How point defects in crystals that contain oxygen compare in maximum gap near the Fermi level, maximum shift of a host atom and outward shift of the neighbours

Here are 8 point defects in crystals that contain oxygen with their maximum gap near the Fermi level, maximum shift of a host atom and outward shift of the neighbours. Every value comes from an r2SCAN calculation run in the unnamed plane-wave code.

| crystal | crystal structure | defect | max. gap near the Fermi level (eV) | max. shift of a host atom (Å) | mean outward shift of neighbours (Å) |
|---|---|---|---|---|---|
| LuAl2GaO6 | R3 | Al-on-Ga antisite, cell of 40 atoms | 5.161 | 0.1 | -0.055 |
| Al2Ga2GeO8 | C2/m | O vacancy (next to 1 Al and 2 Ga), cell of 38 atoms | 3.945 | 0.2 | -0.082 |
| ZrHf2TiO8 | I-4 | Hf-on-Zr antisite, cell of 48 atoms | 3.887 | 0.0 | -0.011 |
| Sc2AlInO6 | R3 | In vacancy, cell of 39 atoms | 3.679 | 0.3 | 0.153 |
| LiTaO3 | R3c | O vacancy, cell of 39 atoms | 3.207 | 0.1 | 0.024 |
| K2TaNbO6 | P4/mmm | O vacancy (next to 2 Nb), cell of 39 atoms | 2.472 | 0.2 | 0.198 |
| LaBi2IO4 | P4/mmm | I vacancy, cell of 31 atoms | 1.382 | 0.0 | 0.006 |
| MgZn2O3 | P3m1 | O vacancy (site 5 of 6), cell of 35 atoms | 1.318 | 0.3 | -0.084 |

The O vacancy in K2TaNbO6 has the largest outward shift of the neighbours in the table, at 0.198 Å, and the O vacancy in MgZn2O3 the smallest, at -0.084 Å. In this set, the maximum gap near the Fermi level does not follow the outward shift of the neighbours in any obvious way.